### Surface energy and mean nearest-neighbour distance of films with (100) faces that contain sulfur

The table below lists the surface energy and mean nearest-neighbour distance of 18 films with (100) faces that contain sulfur, as calculated with PBEsol in VASP.

```
crystal          crystal structure    film  surface energy (J/m²)  mean nearest-neighbour distance (Å)
Pb5Se3S2(100)               I4/mmm   6.4 Å                   0.59                               2.8517
Zn5Se4S(100)                 I-4m2   5.9 Å                   0.46                               2.3627
K2S3(100)                   Cmc2_1  10.7 Å                   0.28                               2.4929
MgCd4Se4S(100)                Imm2   8.5 Å                   0.38                               2.5408
Pb4Te3S(100)                  C2/m   7.3 Å                   0.64                               2.9483
Cd5Se2S3(100)                I-4m2   8.4 Å                   0.38                               2.5118
CdHgS2(100)                 Pca2_1   7.2 Å                   0.27                               2.4513
WSO(100)                      Cmmm  13.8 Å                   0.93                               2.0849
Ti2GaSeS2(100)                  C2  14.1 Å                   0.23                               2.4432
In2SeS(100)                 Pmn2_1   4.0 Å                   0.17                               2.5848
ZrSiS(100)                  P4/nmm   5.3 Å                   1.95                               2.5381
Zn5TeSe2S2(100)               Imm2   4.0 Å                   0.33                               2.3165
Ag2GeS3(100)                Cmc2_1  11.7 Å                   0.16                               2.2912
Cd5TeSe2S2(100)              I-4m2   6.5 Å                   0.37                               2.5630
KCuS2(100)                    Cmcm  10.8 Å                   0.20                               2.4082
MgZn3S4(100)                Pmn2_1   5.7 Å                   0.53                               2.2825
Te8S(100)                       C2  11.0 Å                   0.20                               2.7203
In2CuPS2(100)                I-4m2   4.0 Å                   0.45                               2.3599
```

The surface energy ranges from 0.16 J/m² for Ag2GeS3(100) to 1.95 J/m² for ZrSiS(100). Within this set of crystals, the mean nearest-neighbour distance does not appear to depend on the surface energy in any systematic way.